# The change in volume per atom and maximum gap near the Fermi level of point defects in crystals that contain sulfur

For 9 point defects in crystals that contain sulfur, the change in volume per atom and maximum gap near the Fermi level were calculated with PBE+D3(BJ) using VASP, and the results are collected in the following table.

```
crystal    crystal structure                      defect  change in volume (%)  max. gap near the Fermi level (eV)
BiSbS2I2              Pmc2_1  Pb-doped, cell of 24 atoms                 −0.05                               1.572
Mo3TeSe4S                 Cm   I-doped, cell of 27 atoms                  1.98                               0.726
WSeS                  P6_3mc  Nb-doped, cell of 24 atoms                  0.47                               0.677
W3MoSe4S4              P-6m2  As-doped, cell of 36 atoms                 −0.52                               0.625
Hf2TiS6                 C2/m  Cl-doped, cell of 27 atoms                  0.53                               0.614
Sn3Se4S2                  Cm   I-doped, cell of 27 atoms                  4.45                               0.592
GaInSeS                 P3m1  Zn-doped, cell of 32 atoms                 −0.84                               0.536
Pd3P2S8                P-3m1                    16.7% In                  1.66                               0.420
Hg3TeS2                   C2  Br-doped, cell of 24 atoms                  1.17                               0.359
```

Of all the entries, Zn-doped GaInSeS shows the smallest change in volume per atom and I-doped Sn3Se4S2 the largest, with values of −0.84 % and 4.45 % respectively. The change in volume per atom does not follow the maximum gap near the Fermi level in any evident way here.